Net spin moment per atom and lattice parameter b of crystals of space group Fmm2 that contain boron

The following table contains net spin moment per atom and lattice parameter b for 12 crystals of space group Fmm2 that contain boron. The values were calculated with VASP 6.6.1 at the PBEsol level.

| crystal | net moment per atom (μB) | b (Å) |
|---|---|---|
| CoNi3B2 | 0.115 | 6.952 |
| CoNi2PtB2 | 0.148 | 7.155 |
| La3Fe4Ru4B6 | 0.158 | 9.747 |
| La3Fe4Os4B6 | 0.165 | 9.822 |
| FeNi3B2 | 0.299 | 7.030 |
| Co3NiB2 | 0.363 | 6.979 |
| FeCoPd2B2 | 0.556 | 7.368 |
| FeCo2NiB2 | 0.646 | 7.051 |
| Fe3NiB2 | 0.971 | 7.036 |
| Fe3CoB2 | 0.986 | 6.997 |
| Fe3PdB2 | 1.048 | 7.249 |
| Fe3PtB2 | 1.050 | 7.228 |

The largest net spin moment per atom in the table is found for Fe3PtB2 (1.050 μB), the smallest for CoNi3B2 (0.115 μB). For these crystals, the net spin moment per atom cannot be judged from the lattice parameter b, as no clear trend is seen. When the 9 crystals that contain iron are taken separately, their mean net spin moment per atom is 0.653 μB, against 0.209 μB for all others.